Values of ionisation energy and minimum direct gap in films with (001) faces that contain nitrogen

The table below lists the ionisation energy and minimum direct gap of 7 films with (001) faces that contain nitrogen, all calculated with PBE in CP2K. We used structures that had previously been relaxed with PBEsol.

```
crystal	crystal structure	film	ionisation energy (eV)	minimum direct gap (eV)
NbNO(001)	P2_1/c	10.2 Å	6.8	1.607
TaNO(001)	C2/m	19.2 Å	6.1	1.924
CsReN2F2(001)	C2/c	6.1 Å	5.4	1.761
Ca2VN3(001)	C2/c	17.2 Å	4.5	1.594
ScGaN2(001)	Fd-3m	10.9 Å	4.3	1.651
ScN(001)	rock salt	6.7 Å	3.5	0.145
LiMgN(001)	Pnma	12.5 Å	2.8	0.695
```

As a rule, though not a strict one, the minimum direct gap increases along with the ionisation energy. One exception is given by NbNO(001) and CsReN2F2(001): the ionisation energy is higher for NbNO(001) (6.8 eV) than for CsReN2F2(001) (5.4 eV), while the minimum direct gap is smaller for NbNO(001) (1.607 eV) than for CsReN2F2(001) (1.761 eV). The ionisation energy is highest for NbNO(001) (6.8 eV) and lowest for LiMgN(001) (2.8 eV).